### Band gaps for crystals that contain oxygen

The band gaps given below for 8 crystals that contain oxygen were obtained from rev-vdW-DF2 calculations performed with Quantum ESPRESSO. The mean atomic mass requires no calculation, being determined by the composition of each crystal.

```
crystal,mean atomic mass (u),band gap (eV)
Cd3GeO4 (Cm),59.23,0.000
WMoO4 (P-6m2),57.30,0.432
CdGe2SnO4 (I4mm),55.05,0.259
ZnSnO2 (Pmm2),54.02,1.276
ZnCdGeO3 (P4mm),49.74,0.000
CuO (Cmce),39.77,0.000
Ag2C2SN2O (Pm),39.48,1.968
Ga2CdSiO6 (P-6m2),37.59,0.000
```

The band gap and the mean atomic mass do not appear to be correlated in any obvious way for these crystals. Averaged over the 4 crystals that contain cadmium, the band gap is 0.065 eV. For the other crystals the average is 0.919 eV. The calculations say nothing about whether all of these crystals can be made. Some of them have so far been described only on paper.